**Point defects in crystals that contain silicon: maximum gap near the Fermi level, outward shift of the neighbours and maximum shift of a host atom**

What this table holds is the maximum gap near the Fermi level, outward shift of the neighbours and maximum shift of a host atom of 13 point defects in crystals that contain silicon. None of it is measured: every value comes from PBEsol calculations run in the unnamed plane-wave code.

```
crystal,crystal structure,defect,max. gap near the Fermi level (eV),mean outward shift of neighbours (Å),max. shift of a host atom (Å)
ScGaSiGeO7,P1,"O vacancy (site 5 of 7), cell of 32 atoms",3.37,-0.369,0.63
Si,Cmcm,"Si vacancy (site 3 of 3), cell of 59 atoms",0.31,-0.290,0.46
SiBiTe3,–,"Si-on-Bi antisite, sheet, cell of 30 atoms",0.61,-0.283,0.28
SiCO4,P2,"O vacancy (site 2 of 6), cell of 35 atoms",5.06,-0.231,0.45
ZrSiC2,P3m1,"C vacancy (next to 1 Si and 3 Zr), cell of 31 atoms",0.51,-0.094,0.14
Sc2Ga2SiO8,C2/m,"O vacancy (next to 3 Ga and 1 Sc), cell of 38 atoms",2.56,-0.089,0.74
Al2Ga2SiO8,C2/m,"O vacancy (next to 1 Al and 3 Ga), cell of 38 atoms",2.89,-0.060,0.19
SiC,P6_3mc,"C vacancy (site 1 of 3), cell of 47 atoms",0.79,0.036,0.06
TiSiC2,R3m,"C vacancy (next to 3 Si and 1 Ti), cell of 63 atoms",0.94,0.036,0.21
CaCdSi2O6,C2/c,"Cd vacancy, cell of 39 atoms",3.79,0.091,0.40
Si2Ge3SnN8,Pm,"Sn-on-Ge antisite (site 3 of 3), cell of 28 atoms",2.01,0.146,0.21
Zn2SiO4,I-42d,"Si vacancy, cell of 27 atoms",2.05,0.166,0.38
SiS,–,"S-on-Si antisite, sheet, cell of 48 atoms",0.26,0.276,0.59
```

Sorting by maximum shift of a host atom leaves the outward shifts of the neighbours scattered, so for this set there is no clear link between them. The O vacancy in Sc2Ga2SiO8 comes out with the largest maximum shift of a host atom in the table, 0.74 Å, while the C vacancy in SiC has the smallest, 0.06 Å.